Table of films that contain boron: ionisation energy, minimum direct gap and electron affinity

Calculated ionisation energy, minimum direct gap and electron affinity are given for 12 films that contain boron. The calculations were done with r2SCAN in GPAW. A separate method, PBE, was used earlier to relax the structures.

```
crystal           crystal structure                    film  ionisation energy (eV)  minimum direct gap (eV)  electron affinity (eV)
BN(11-20)                  wurtzite                   7.7 Å                   6.894                      4.8                     2.4
KBH4(110)                     F-43m                   9.4 Å                   6.817                      6.1                     0.7
BP(110)                           –  10 Å, P at the surface                   5.790                      1.8                     5.0
B5P3N2(010)                    Imm2                  14.8 Å                   5.376                      1.1                     5.2
LiBC5(010)                     Amm2                  11.5 Å                   5.334                      1.2                     5.0
AlGaB2N4(11-20)                P3m1                   7.2 Å                   5.246                      2.4                     2.8
Ga2BAs3(100)                   Imm2                   7.6 Å                   5.187                      0.8                     4.3
InBP2(11-20)                      –   7 Å, P at the surface                   5.011                      1.2                     4.2
B2PN(11-20)                     R3m                   8.7 Å                   5.008                      1.3                     4.4
InBBiAs(11-20)                  R3m                   4.1 Å                   4.933                      1.2                     4.0
In2B2SbP3(11-20)                  –  7 Å, Sb at the surface                   4.814                      0.8                     4.3
LiBC(11-20)                P6_3/mmc                   4.1 Å                   3.873                      0.7                     3.4
```

A tendency is seen between minimum direct gap and ionisation energy. Where the minimum direct gap is larger, the ionisation energy is mostly higher too. Against this tendency, the ionisation energy of B2PN(11-20) (5.008 eV) is lower than that of B5P3N2(010) (5.376 eV), although B2PN(11-20) has a larger minimum direct gap (1.3 eV against 1.1 eV). The minimum direct gap ranges from 0.7 eV for LiBC(11-20) to 6.1 eV for KBH4(110).